### Crystals of space group P1: volume per atom, band gap and density

For 15 crystals of space group P1, the volume per atom, band gap and density were calculated with PBEsol, using Quantum ESPRESSO 7.5, and are listed in the table. The mean atomic mass comes from the formula of each crystal rather than from the calculations.

| crystal | volume per atom (Å³) | band gap (eV) | density (g/cm³) | mean atomic mass (u) |
|---|---|---|---|---|
| ZrTi2Si3O12 | 16.304 | 4.17 | 2.62 | 25.73 |
| Ba4Si3GeO12 | 16.073 | 4.17 | 4.64 | 44.91 |
| CsAlSiO4 | 16.258 | 4.02 | 3.68 | 36.00 |
| Ta2SbAsO8 | 13.007 | 2.41 | 7.30 | 57.21 |
| Zn4SiGe2SnN8 | 11.535 | 1.67 | 5.99 | 41.60 |
| Mg3ZnCd2O6 | 13.224 | 1.27 | 4.80 | 38.26 |
| TeSe5 | 25.196 | 0.23 | 5.74 | 87.08 |
| Hg4Te2SeS | 30.793 | 0.00 | 7.88 | 146.07 |
| PtSn3P2 | 22.516 | 0.00 | 7.54 | 102.19 |
| Si3Sn5 | 25.578 | 0.00 | 5.50 | 84.73 |
| In10SbAs6P3 | 27.913 | 0.00 | 5.39 | 90.62 |
| Hg2GeSnSb3P | 30.066 | 0.00 | 6.83 | 123.60 |
| TaNbTe5Se3 | 26.191 | 0.00 | 7.28 | 114.88 |
| SiP2C | 15.338 | 0.00 | 2.76 | 25.51 |
| Ru3OsGeSn3 | 16.287 | 0.00 | 11.75 | 115.27 |

As a rule, the density is higher where the mean atomic mass is higher, though the trend is not strict. Compare In10SbAs6P3 with Ta2SbAsO8: the mean atomic mass is 90.62 u for In10SbAs6P3 and 57.21 u for Ta2SbAsO8, so In10SbAs6P3 has the higher mean atomic mass. Its density, however, is lower, 5.39 g/cm³ against 7.30 g/cm³. In10SbAs6P3 is the less dense of the two even though its atoms are heavier. The reason is that they take up more room, 27.913 Å³ per atom against 13.007 Å³ for Ta2SbAsO8, and density is mean atomic mass over volume per atom. A further case is Hg2GeSnSb3P compared with PtSn3P2. Although Hg2GeSnSb3P has the higher mean atomic mass (123.60 u versus 102.19 u), its density is lower, at 6.83 g/cm³ versus 7.54 g/cm³. The lower density of Hg2GeSnSb3P comes from the room its atoms occupy: 30.066 Å³ per atom, against 22.516 Å³ for PtSn3P2. This outweighs their greater mass, because density is mean atomic mass over volume per atom. Compare TaNbTe5Se3 (mean atomic mass 114.88 u, density 7.28 g/cm³) with Ru3OsGeSn3 (mean atomic mass 115.27 u, density 11.75 g/cm³): the first property is nearly equal, the second is not.